This section records the lattice parameter a and effective hole mass calculated for 8 crystals of space group Imm2. All values came from LDA calculations carried out in Quantum ESPRESSO 7.5.

| crystal | a (Å) | hole mass (mₑ) |
|---|---|---|
| Al2InSb3 | 4.3990 | 0.134 |
| Al4InSbAs4 | 4.1063 | 0.182 |
| Al2InAs3 | 4.0751 | 0.173 |
| Al3SbAsP | 4.0486 | 0.240 |
| AlIn2P3 | 4.0214 | 0.221 |
| Al3As2P | 3.9393 | 0.269 |
| Al2InP3 | 3.9299 | 0.317 |
| B3SbAsP | 3.3922 | 0.243 |

The table showed a tendency for the effective hole mass to be smaller in crystals where the lattice parameter a was larger. Compared with Al2InAs3, Al4InSbAs4 had a larger lattice parameter a, 4.1063 Å against 4.0751 Å, and yet a larger effective hole mass, 0.182 mₑ against 0.173 mₑ, contrary to the tendency. No crystal in the table exceeded Al2InP3 in effective hole mass (0.317 mₑ), and none fell below Al2InSb3 (0.134 mₑ). A mean effective hole mass of 0.258 mₑ was found for the 5 crystals that contain phosphorus, against 0.163 mₑ for the rest.